Calculated density of states near the Fermi level, density and volume per atom for a set of crystals of three elements

Calculations with LDA in SIESTA provided the density of states near the Fermi level, density and volume per atom of the 10 crystals of three elements collected in the following table.

| crystal | structure | DOS within 0.2 eV of the Fermi level (states/eV per atom) | density (g/cm³) | volume per atom (Å³) |
|---|---|---|---|---|
| AlCuPt2 | I-4m2 | 0.4 | 14.7 | 13.6 |
| TaNbC2 | C2/m | 0.3 | 11.4 | 10.9 |
| In2AuBi2 | I4mm | 0.5 | 11.2 | 25.1 |
| WSnTe4 | P-6m2 | 0.4 | 8.4 | 26.9 |
| Ga3SbTe6 | R3m | 0.4 | 6.8 | 27.0 |
| NbVN2 | P3m1 | 0.5 | 6.2 | 11.5 |
| VPtS4 | P2/m | 0.4 | 6.2 | 16.8 |
| MnCoO3 | R-3 | 0.6 | 6.1 | 8.8 |
| Be2BiBr | P3m1 | 0.2 | 5.8 | 21.9 |
| BaNiS2 | P4/nmm | 0.5 | 5.3 | 20.2 |

The volume per atom ranges from 8.8 Å³ for MnCoO3 to 27.0 Å³ for Ga3SbTe6. In the present set, the density of states near the Fermi level offers no clear indication of the volume per atom.